# Volume per atom, density and band gap across crystals that contain magnesium

The table below lists 9 crystals that contain magnesium with their volume per atom, density and band gap, all calculated with SG4 in VASP.

\begin{tabular}{lrrr}
\hline
crystal & volume per atom (Å³) & density (g/cm³) & band gap (eV) \\
\hline
Ca2MgO3 (P-3m1) & 12.18 & 3.5 & 3.9 \\
MgCdSeS (Pmm2) & 25.26 & 4.1 & 1.6 \\
MgGeAs2 (I-42d) & 24.46 & 4.2 & 0.7 \\
MgGeN2 (I-42d) & 11.69 & 4.4 & 2.6 \\
Mg3HgTe4 (P-43m) & 33.54 & 4.9 & 1.2 \\
MgHgTe2 (P-4m2) & 33.87 & 5.9 & 0.6 \\
MgCdTe2 (P-3m1) & 26.42 & 6.2 & 0.0 \\
MgCdTe2 (P-6m2) & 26.41 & 6.2 & 0.0 \\
MgGeBi2 (I-42d) & 33.80 & 6.3 & 0.0 \\
\hline
\end{tabular}

For the density, the two extremes are MgGeBi2, at 6.3 g/cm³, and Ca2MgO3, at 3.5 g/cm³. There is a general tendency for the density to be lower in crystals whose band gap is larger. An exception appears with MgGeN2 and MgCdSeS. The density of MgGeN2 is higher (4.4 g/cm³, against 4.1 g/cm³ for MgCdSeS), even though MgGeN2 has the larger band gap (2.6 eV, against 1.6 eV). Averaged over the 4 crystals that contain tellurium, the density is 5.8 g/cm³, compared with 4.5 g/cm³ for the remaining crystals.